Table of maximum atomic spin moment and substitution energy for point defects in crystals that contain indium

The maximum atomic spin moment and substitution energy given here for 6 point defects in crystals that contain indium are calculated values, obtained with r2SCAN in VASP 6.6.1.

| crystal | crystal structure | defect | max. spin moment of an atom (μB) | substitution energy (eV) |
|---|---|---|---|---|
| Ga3InO6 | Cm | P-doped, cell of 30 atoms | 0.372 | 5.288 |
| InBiO3 | R3c | Ge-doped, cell of 40 atoms | 0.351 | 1.077 |
| YSc2In2N5 | Imm2 | C-doped, cell of 30 atoms | 0.330 | 3.753 |
| Al5InN6 | Cm | Mg-doped, cell of 36 atoms | 0.131 | 3.127 |
| In2Si2O7 | Fd-3m | Zn-doped, cell of 44 atoms | 0.094 | 1.845 |
| InBi2SbTe4S2 | – | Pb-doped, sheet, cell of 20 atoms | 0.063 | 0.355 |

With 5.288 eV, the substitution energy of P-doped Ga3InO6 is the highest in the table. That of Pb-doped InBi2SbTe4S2, 0.355 eV, is the lowest. As a rule, crystals whose substitution energy is higher also have a larger maximum atomic spin moment. An exception is formed by Mg-doped Al5InN6 and Ge-doped InBiO3: Mg-doped Al5InN6 has the higher substitution energy (3.127 eV against 1.077 eV), yet its maximum atomic spin moment is smaller (0.131 μB against 0.351 μB).

All defects are taken as neutral. Their energies are given for atoms exchanged with the pure elements.